**Films with (001) faces that contain oxygen and their mean nearest-neighbour distance and surface energy**

For 13 films with (001) faces that contain oxygen, the table gives the mean nearest-neighbour distance and surface energy. These values come from calculations with MACE-MPA-0, carried out in MACE.

| crystal | crystal structure | film | mean nearest-neighbour distance (Å) | surface energy (J/m²) |
|---|---|---|---|---|
| CO2(001) | P4_12_12 | 4.2 Å | 1.303 | -0.6 |
| Na2SO4(001) | Fddd | 6.2 Å | 1.741 | 0.3 |
| GeO2(001) | rutile | 4.4 Å | 1.815 | 2.0 |
| TiWO4(001) | P2/c | 9.8 Å | 1.915 | 1.0 |
| OsO2(001) | rutile | 11.2 Å | 1.927 | 2.0 |
| GeSnO4(001) | P-42_1m | 18.3 Å | 1.943 | 2.1 |
| HfTiO4(001) | C2/m | 14.5 Å | 1.946 | 0.8 |
| BaWO4(001) | I4_1/a | 12.5 Å | 1.981 | 0.4 |
| HfSnO4(001) | P2/c | 7.9 Å | 2.061 | 1.2 |
| MgO(001) | rock salt | 12.6 Å | 2.124 | 0.7 |
| PbO2(001) | rutile | 8.5 Å | 2.154 | 1.2 |
| In2O3(001) | C2/m | 13.2 Å | 2.155 | 0.8 |
| Sr2CuO3(001) | Immm | 19.1 Å | 2.156 | 0.5 |

The mean nearest-neighbour distance spans from 1.303 Å for CO2(001) up to 2.156 Å for Sr2CuO3(001). Knowing the mean nearest-neighbour distance of a crystal in this table tells us little about its surface energy. TiWO4(001) and GeSnO4(001) have nearly the same mean nearest-neighbour distance, 1.915 Å and 1.943 Å, yet their surface energies differ clearly: 1.0 J/m² against 2.1 J/m².